## Computed lattice parameter c and density, crystals with the wurtzite structure

The table lists the lattice parameter c and density of 10 crystals with the wurtzite structure, calculated with r2SCAN+rVV10 in the unnamed code.

| crystal | c (Å) | density (g/cm³) |
|---|---|---|
| SnC | 5.822 | 6.81 |
| ZnO | 5.196 | 5.77 |
| GaAs | 6.565 | 5.34 |
| CdS | 6.736 | 4.79 |
| InP | 6.824 | 4.75 |
| ZnS | 6.224 | 4.18 |
| GaP | 6.321 | 4.16 |
| AlN | 4.972 | 3.28 |
| MgO | 5.000 | 2.86 |
| AlP | 6.344 | 2.35 |

The table shows no clear relation between lattice parameter c and density. Similar lattice parameter c does not mean similar density: GaP and AlP have lattice parameters c of 6.321 Å and 6.344 Å, yet densities of 4.16 g/cm³ and 2.35 g/cm³. SnC and AlP mark the two ends of the range in density, with 6.81 g/cm³ and 2.35 g/cm³.